Calculated values of density, formation energy and volume per atom for 10 crystals that contain gold are collected in the table. All calculations used SevenNet-0 and were run in SevenNet 0.13.0.

| crystal | density (g/cm³) | formation energy (eV/atom) | volume per atom (Å³) |
|---|---|---|---|
| La2Ti3AuSi4 (P-4m2) | 6.13 | -0.740 | 19.788 |
| Co3Au (Cu3Au type) | 12.15 | 0.214 | 12.773 |
| CuAu5Sn6 (P-3m1) | 10.57 | -0.171 | 23.058 |
| InAu2 (P6_3/mmc) | 14.30 | -0.121 | 19.698 |
| Au2Bi (cubic Laves) | 15.02 | -0.003 | 22.212 |
| PrAl2Au2 (P4/nmm) | 9.40 | -0.753 | 20.812 |
| InAuO3 (C2/c) | 8.40 | -0.823 | 14.219 |
| TiAu2 (I4/mmm) | 14.11 | -0.457 | 17.334 |
| Cu5Au5Sn2 (P2) | 12.98 | -0.023 | 16.419 |
| Li4AuPd3Pb4 (C222) | 8.83 | -0.305 | 21.509 |

Au2Bi has the highest density in the table, at 15.02 g/cm³, and La2Ti3AuSi4 the lowest, at 6.13 g/cm³. Ordered by formation energy, the crystals fall roughly into the same order of density. Compared with InAu2, Co3Au has a higher formation energy (0.214 eV/atom against -0.121 eV/atom) but a lower density (12.15 g/cm³ against 14.30 g/cm³), contrary to the trend. A further exception is CuAu5Sn6, which has a higher formation energy than TiAu2 (-0.171 eV/atom against -0.457 eV/atom) but a lower density (10.57 g/cm³ against 14.11 g/cm³).